# Band gap and effective electron mass calculated for crystals that contain germanium

The table lists the band gap and effective electron mass of 17 crystals that contain germanium, calculated with PBEsol in Quantum ESPRESSO.

```
crystal,structure,band gap (eV),electron mass (mₑ)
GePbSeS,Pmc2_1,0.8,0.22
SiGe2SnO8,Imm2,1.7,0.25
HfSiGe4N8,R3m,1.9,0.27
GeSnSeS3,P1,1.7,0.29
HfSiGePbO8,P2,1.6,0.32
NaLaGe2O6,I-42m,1.4,0.34
ZrSi2GeO8,I-42m,3.4,0.36
GeO2,C222_1,3.4,0.49
Si2GeN4,Cc,3.4,0.51
Ge3Se5O,P1,0.9,0.63
NaLiTa2Ge2O10,C2,3.4,0.64
Li8GeO6,R-3,4.2,0.65
HfGeO4,I4_1/a,4.3,0.74
HfSiGeSnO8,C2,3.4,0.74
Li2Ta2SiGeO10,C2,3.8,1.10
Hf3Si2Ge2SnO16,P1,3.7,1.25
Ti3GeN4O2,P1,2.2,2.32
```

Crystals with a larger effective electron mass mostly have a larger band gap as well. Ge3Se5O does not follow this tendency: its effective electron mass is larger than that of HfSiGe4N8 (0.63 mₑ compared with 0.27 mₑ), yet its band gap is smaller (0.9 eV compared with 1.9 eV). Averaged over the 3 crystals that contain nitrogen, the effective electron mass is 1.03 mₑ, compared with 0.57 mₑ for the rest. The effective electron mass ranges from 0.22 mₑ for GePbSeS to 2.32 mₑ for Ti3GeN4O2.